For 14 crystals of space group Fm-3m that contain oxygen, the effective electron mass and minimum direct gap were calculated with mBJ using VASP. The results are given in the table. Atomic positions and cell parameters were taken from earlier relaxations with r2SCAN. The mean atomic mass in the table is determined by the composition alone and is not an output of the calculations.

| crystal | mean atomic mass (u) | electron mass (mₑ) | minimum direct gap (eV) |
|---|---|---|---|
| ZrSnPb2O6 | 72.0 | 0.345 | 3.7 |
| Sr2HfPbO6 | 65.7 | 0.434 | 4.0 |
| KScTi2O6 | 27.6 | 0.882 | 1.7 |
| Sr2SnPbO6 | 59.7 | 0.168 | 1.1 |
| ZrTiPb2O6 | 64.9 | 0.922 | 3.2 |
| Ba2ZrHfO6 | 64.0 | 0.605 | 4.5 |
| Sr2ZrHfO6 | 54.1 | 0.605 | 4.7 |
| Sr2HfSnO6 | 56.8 | 0.410 | 5.7 |
| Ba2VInO6 | 53.6 | 3.129 | 2.6 |
| Ca2ZrHfO6 | 44.6 | 0.648 | 4.6 |
| Sr2ZrSnO6 | 48.1 | 0.454 | 5.6 |
| Ba3WO6 | 69.2 | 0.874 | 3.8 |
| TiGe2SnO6 | 40.8 | 0.356 | 2.9 |
| TiSnPb2O6 | 67.7 | 0.395 | 3.3 |

Of the crystals in the table, Sr2HfSnO6 has the largest minimum direct gap (5.7 eV) and Sr2SnPbO6 the smallest minimum direct gap (1.1 eV). No clear relation between the minimum direct gap and the mean atomic mass is apparent in this table.